A table of change in volume per atom and distance to the site's neighbours for point defects in crystals that contain palladium

Here we look at 11 point defects in crystals that contain palladium. For each of them the table gives the change in volume per atom and distance to the site's neighbours, calculated with EAM in LAMMPS.

```
crystal      crystal structure                      defect  change in volume (%)  mean distance to neighbours (Å)
Pd                         fcc                    1.85% Ta                  0.50                            2.769
MgAuPd6                 P4/mmm  Fe-doped, cell of 32 atoms                 -0.63                            2.734
Pd2Pt                    P-3m1  Cu-doped, cell of 27 atoms                 -0.88                            2.722
Cu3Pd               Cu3Au type                    8.33% Au                  2.92                            2.661
CoPd                      P3m1                    6.25% Fe                  0.06                            2.654
FeCoNiPd                  Pmmm                      25% Au                  2.95                            2.648
FePd                      R-3m                    12.5% Ni                 -1.58                            2.627
Cu4Pd                     C2/m  Au-doped, cell of 30 atoms                  0.51                            2.621
Co2Pd                     Immm                      10% Ni                 -0.13                            2.608
Co5Pd                    P-6m2                      20% Fe                  0.37                            2.582
Fe3Ni5PdPt3               Pmmm                      10% Cu                  0.46                            2.551
```

The change in volume per atom and the distance to the site's neighbours seem to vary independently of each other in this table.